**Computed net spin moment per atom and electron affinity of single layers**

The net spin moment per atom and electron affinity of 13 single layers were calculated with r2SCAN in VASP and are gathered in the table that follows. All structures were first relaxed with PBE, and the properties were then calculated on those geometries.

| crystal | net moment per atom (μB) | electron affinity (eV) |
|---|---|---|
| FeCl3 | 0.0 | 6.5 |
| MnCl3 | 0.2 | 6.4 |
| Cr3CoS4Br4 | 0.7 | 5.9 |
| CrCoS2Br2 | 0.5 | 5.8 |
| CrSBr | 1.0 | 5.6 |
| VSeS | 0.3 | 5.4 |
| CoCl2 | 1.0 | 5.4 |
| CoNiBr4 | 0.8 | 5.2 |
| CrCl3 | 0.0 | 5.0 |
| NiPS3 | 0.4 | 4.9 |
| La2MnTe2Se2 | 0.7 | 4.8 |
| NiPSe2S | 0.4 | 4.7 |
| MnBi2Te2Se2 | 0.7 | 4.5 |

Averaged over the 4 crystals that contain bromine, the net spin moment per atom is 0.8 μB, against 0.4 μB for the rest. The electron affinity and the net spin moment per atom show no clear relation in this table.